## Point defects in crystals that contain silicon: defect formation energy, maximum shift of a host atom and density of states near the Fermi level

The table covers 10 point defects in crystals that contain silicon. Their defect formation energy, maximum shift of a host atom and density of states near the Fermi level were not measured but calculated, using r2SCAN as implemented in the unnamed plane-wave code.

```
crystal    crystal structure                                                           defect  defect formation energy (eV)  max. shift of a host atom (Å)  DOS within 0.4 eV of the Fermi level (states/eV per atom)
Si3Ge3Sn2                 Pm                                Si interstitial, cell of 33 atoms                         2.737                          0.760                                                      0.084
PtSi                    Pnma                                Si interstitial, cell of 33 atoms                         5.203                          0.359                                                      0.296
Ti6AlSiC4              P-6m2                                 H interstitial, cell of 49 atoms                        -0.210                          0.151                                                      0.299
LaIrSi3                 I4mm                       Si vacancy (5-fold site), cell of 44 atoms                         1.891                          0.211                                                      0.306
WMoSi2Ge2               Amm2  Si vacancy (next to 3 Ge, 3 Mo, 2 Si and 2 W), cell of 35 atoms                         2.368                          0.192                                                      0.308
NbSi2                 P6_422                              Nb-on-Si antisite, cell of 27 atoms                         3.682                          0.104                                                      0.332
Nb3WSi8                 Immm                       Nb vacancy (site 2 of 2), cell of 35 atoms                         5.169                          0.046                                                      0.369
TiNbSi4                 Amm2                              Nb-on-Ti antisite, cell of 30 atoms                         0.555                          0.043                                                      0.384
Hf2Ni2Si3               Cmcm                       Si vacancy (6-fold site), cell of 27 atoms                         3.300                          0.132                                                      0.416
Nb10Si6C               P-31m                       Nb vacancy (site 3 of 3), cell of 33 atoms                         3.771                          0.109                                                      0.442
```

The density of states near the Fermi level ranged from 0.084 states/eV per atom for the Si interstitial in Si3Ge3Sn2 to 0.442 states/eV per atom for the Nb vacancy in Nb10Si6C. In most pairs of crystals, the one with the larger maximum shift of a host atom had the lower density of states near the Fermi level. Not every pair followed it. The Si vacancy in Hf2Ni2Si3 had a larger maximum shift of a host atom than the Nb-on-Si antisite in NbSi2 (0.132 Å against 0.104 Å), but a density of states near the Fermi level of 0.416 states/eV per atom, which was higher than the 0.332 states/eV per atom of the Nb-on-Si antisite in NbSi2. Of the crystals in the table, 4 contain niobium. Their mean density of states near the Fermi level was 0.382 states/eV per atom, against 0.285 states/eV per atom for the others.

The energies listed are for neutral defects, taking the pure elements as the source and sink of exchanged atoms.